### Mean nearest-neighbour distance, formation energy, density and Fermi velocity across a set of crystals of space group R-3m

The table covers 9 crystals of space group R-3m. For each one it lists the mean nearest-neighbour distance, formation energy, density and Fermi velocity, as calculated in SIESTA 5.4.2 with LDA.

```
crystal  mean nearest-neighbour distance (Å)  formation energy (eV/atom)  density (g/cm³)  mean Fermi velocity (×10⁵ m/s)
GePb                                   2.712                        0.18              8.9                          11.000
PtTe                                   2.619                       -0.21             12.0                           7.863
PdTe                                   2.616                       -0.24              8.9                           7.711
GaAlAs2                                2.627                       -0.16              5.6                           7.348
TaW                                    2.736                        0.34             18.1                           6.046
HfTa                                   2.994                        0.23             15.7                           5.316
ZrTa                                   2.997                        0.26             11.7                           5.274
TiTa                                   2.878                        0.17             11.2                           4.349
ZrCl                                   2.590                       -1.61              5.0                           2.232
```

The highest Fermi velocity in the table belongs to GePb, at 11.000 ×10⁵ m/s, and the lowest to ZrCl, at 2.232 ×10⁵ m/s. Knowing the mean nearest-neighbour distance of a crystal here tells you little about its Fermi velocity.